### Worked example: mean nearest-neighbour distance, band gap and ionisation energy for sheets that contain bismuth

Below are 10 sheets that contain bismuth. Their mean nearest-neighbour distance, band gap and ionisation energy were computed at the LDA level with SIESTA 5.4.2.

| crystal | form | mean nearest-neighbour distance (Å) | band gap (eV) | ionisation energy (eV) |
|---|---|---|---|---|
| Ge2Bi2Se5 | 2 layers | 2.82 | 0.34 | 5.40 |
| Bi2Te2Se | 3 layers | 3.05 | 0.37 | 5.22 |
| Bi2Te3 | 3 layers | 3.09 | 0.44 | 5.12 |
| PbBi2Te4 | 2 layers | 3.11 | 0.57 | 5.14 |
| Bi2TeSe2 | parallel, Se over Bi | 2.94 | 0.72 | 5.74 |
| SnBi2Te4 | single layer | 3.08 | 0.79 | 5.31 |
| Bi2Se3 | single layer | 2.90 | 0.87 | 6.24 |
| Bi2S3 | single layer | 2.77 | 1.03 | 6.52 |
| ScBiS3 | single layer | 2.52 | 1.94 | 6.61 |
| LiBiCl4 | 2 layers | 2.59 | 2.67 | 7.53 |

Compare any two crystals in the table. In most cases, the one with the larger mean nearest-neighbour distance has the lower ionisation energy. An example against the trend is PbBi2Te4 compared with Bi2Te3. With 3.11 Å against 3.09 Å, PbBi2Te4 has the larger mean nearest-neighbour distance. Its ionisation energy, however, is higher: 5.14 eV against 5.12 eV. The mean nearest-neighbour distance ranges from 2.52 Å for ScBiS3 to 3.11 Å for PbBi2Te4. So PbBi2Te4 has the largest value, and ScBiS3 has the smallest.